Here we gather the calculated minimum direct gap, electron affinity and surface energy of 10 films with (100) faces that contain oxygen. Every value was obtained with r2SCAN+D3(BJ)-ATM using the unnamed code.

\begin{tabular}{lrrrrr}
\hline
crystal & crystal structure & film & minimum direct gap (eV) & electron affinity (eV) & surface energy (J/m²) \\
\hline
HfO2(100) & P4\_2/nmc & 19.7 Å & 4.3 & 1.580 & 1.614 \\
BiVO4(100) & I4\_1/amd & 3.7 Å & 3.7 & 4.040 & 0.509 \\
BaZrO3(100) & I4/mcm & 11.9 Å & 4.1 & 2.137 & 1.470 \\
SrHfO3(100) & Pnma & 11.6 Å & 4.2 & 1.834 & 1.597 \\
SiGeO4(100) & Cmmm & 12.3 Å & 3.8 & 4.670 & 1.509 \\
Al2O3(100) & C2/m & 5.8 Å & 5.2 & 2.116 & 0.897 \\
Li2MgZrO4(100) & I-4m2 & 4.2 Å & 4.4 & 1.150 & 1.079 \\
Sr2ZrTiO6(100) & I4/m & 8.3 Å & 3.4 & 2.911 & 1.391 \\
ScHfTaO6(100) & P4\_2nm & 9.6 Å & 4.2 & 3.927 & 1.496 \\
Mg4Zn3O7(100) & C2/m & 9.5 Å & 3.0 & 2.261 & 1.635 \\
\hline
\end{tabular}

The minimum direct gap ranges from 3.0 eV for Mg4Zn3O7(100) up to 5.2 eV for Al2O3(100), so these two crystals mark the smallest and the largest minimum direct gap in the table. If we order the crystals by minimum direct gap, we see that those with a larger minimum direct gap mostly have a smaller electron affinity, though not in every case. SiGeO4(100) and Mg4Zn3O7(100) run against this tendency. SiGeO4(100) has the larger minimum direct gap (3.8 eV against 3.0 eV), while its electron affinity of 4.670 eV is larger than the 2.261 eV of Mg4Zn3O7(100). Al2O3(100) and HfO2(100) also do not follow the pattern, since Al2O3(100) has the larger minimum direct gap of the two, 5.2 eV to 4.3 eV, while its electron affinity of 2.116 eV is larger than the 1.580 eV of HfO2(100).